Calculated data: net spin moments per atom of 10 crystals that contain gallium. Method: PBEsol. Program: SIESTA. Before these calculations, all structures had been relaxed with PBE. Mean atomic mass comes from the formula alone, not from the calculations.

```
crystal      structure  net moment per atom (μB)  mean atomic mass (u)
Ti4Ga2FeCo5       Amm2                     0.176                  56.8
Mn3Ga2InNi6      P-3m1                     1.037                  64.3
MnGaFePt         F-43m                     1.252                  93.9
V4GaS8           F-43m                     0.385                  40.8
GaInCuO4           R3m                     0.144                  44.6
AlGaFe4Co6      I4/mmm                     1.632                  56.1
MnGaGe          P4/nmm                     0.708                  65.8
VGaGeC            P3m1                     0.205                  51.3
Mn3Ga         P6_3/mmc                     0.903                  58.6
GaFeO3             R-3                     0.000                  34.7
```

Mean atomic mass and net spin moment per atom tend to rise together. Where the mean atomic mass is higher, the net spin moment per atom is mostly larger. MnGaGe goes against this: its mean atomic mass is higher than that of AlGaFe4Co6 (65.8 u against 56.1 u), yet its net spin moment per atom is smaller (0.708 μB against 1.632 μB).

A further case runs against the trend. Ti4Ga2FeCo5 has a higher mean atomic mass than V4GaS8 (56.8 u and 40.8 u). Even so, the net spin moment per atom of Ti4Ga2FeCo5 is smaller than that of V4GaS8 (0.176 μB and 0.385 μB). The largest net spin moment per atom is that of AlGaFe4Co6, at 1.632 μB. The smallest net spin moment per atom is that of GaFeO3, at 0.000 μB.